# Crystals that contain oxygen: minimum optical phonon frequency and volume per atom

We calculated the minimum optical phonon frequency and volume per atom of 12 crystals that contain oxygen. The method was HSE06, and the program was VASP.

| crystal | min. optical phonon at Γ (cm⁻¹) | volume per atom (Å³) |
|---|---|---|
| LaCuO2 (R-3m) | 113 | 18.1 |
| LaCuO2 (P6_3/mmc) | 31 | 18.1 |
| SiO2 (I-42d) | 118 | 15.5 |
| BaSnO3 (cubic perovskite) | 126 | 14.0 |
| Ba2TiPbO6 (Fm-3m) | 75 | 14.0 |
| KNbO3 (P4mm) | -121 | 12.9 |
| HfO2 (P4_2/nmc) | 69 | 10.9 |
| HfSiO4 (I4_1/amd) | 151 | 10.7 |
| SiPbO3 (cubic perovskite) | 128 | 10.1 |
| MgO2 (Pa-3) | 230 | 9.4 |
| Al2O3 (R-3c) | 306 | 8.5 |
| BeO (P4_2/mnm) | 193 | 7.1 |

Of all crystals listed, Al2O3 has the highest minimum optical phonon frequency (306 cm⁻¹). KNbO3 has the lowest minimum optical phonon frequency (-121 cm⁻¹). Minimum optical phonon frequency and volume per atom tend to move in opposite directions. Where the minimum optical phonon frequency is higher, the volume per atom is usually smaller. The trend does not hold for LaCuO2 (R-3m) and KNbO3. LaCuO2 (R-3m) has a higher minimum optical phonon frequency than KNbO3 (113 cm⁻¹ and -121 cm⁻¹). Its volume per atom of 18.1 Å³ is still larger than the 12.9 Å³ of KNbO3.

A negative entry among the phonon frequencies marks an imaginary mode. Such a mode means that this form of the structure is not stable.